Volume per atom and density of states near the Fermi level computed for crystals that contain niobium

We calculated the volume per atom and density of states near the Fermi level of 8 crystals that contain niobium with r2SCAN, using VASP 6.6.1, and the results are collected in the following table. The values of the mean atomic mass derive from the formula of each crystal, not from the calculations.

```
crystal,structure,volume per atom (Å³),mean atomic mass (u),DOS within 0.2 eV of the Fermi level (states/eV per atom)
NbW3,Cmmm,16.376,161.11,0.37
TiNbWSi6,P2,13.927,54.79,0.32
NbMoAs4,Cm,17.608,81.42,0.46
Hf3Nb2C5,R-3m,11.912,78.13,0.28
NbP,zinc blende,21.535,61.94,1.05
ZrNbPd2Si4,Pm,15.955,63.66,0.32
ZrNbN2,P4/mmm,11.386,53.04,0.45
Nb2W2Mo,Cm,16.561,129.89,0.49
```

Among the crystals considered, NbP has the largest volume per atom (21.535 Å³) and ZrNbN2 the smallest (11.386 Å³). The density of states near the Fermi level tends to be higher where the volume per atom is larger, although the trend is not strict. Not all crystals follow this pattern. The volume per atom is larger for ZrNbPd2Si4 (15.955 Å³) than for ZrNbN2 (11.386 Å³), whereas the density of states near the Fermi level of ZrNbPd2Si4 (0.32 states/eV per atom) is lower than that of ZrNbN2 (0.45 states/eV per atom).